Results for crystals of space group P4mm that contain oxygen: formation energy and minimum optical phonon frequency

The table covers 11 crystals of space group P4mm that contain oxygen. Their formation energy and minimum optical phonon frequency were obtained from calculations with SevenNet-0 in SevenNet 0.13.0.

| crystal | formation energy (eV/atom) | min. optical phonon at Γ (cm⁻¹) |
|---|---|---|
| TiSnPb2O6 | -1.89 | 29.2 |
| ZrSnPb2O6 | -1.95 | -58.3 |
| SrRu2PbO6 | -1.36 | -93.1 |
| ZrTiGe2O6 | -2.24 | -181.8 |
| ZrTi2Pb3O9 | -2.38 | 29.2 |
| CaZr2PbO6 | -2.81 | -46.1 |
| HfSnPb2O6 | -2.02 | -56.4 |
| CaZrO3 | -3.16 | 77.4 |
| Li2Pt4BiAsO8 | -0.98 | 54.0 |
| SrZr2PbO6 | -2.84 | -69.5 |
| SrCaZrSnO6 | -2.68 | -84.4 |

There is no clear relation between formation energy and minimum optical phonon frequency in this table. A negative value in the phonon frequency column marks an imaginary mode, so the structure in question is not stable in this form.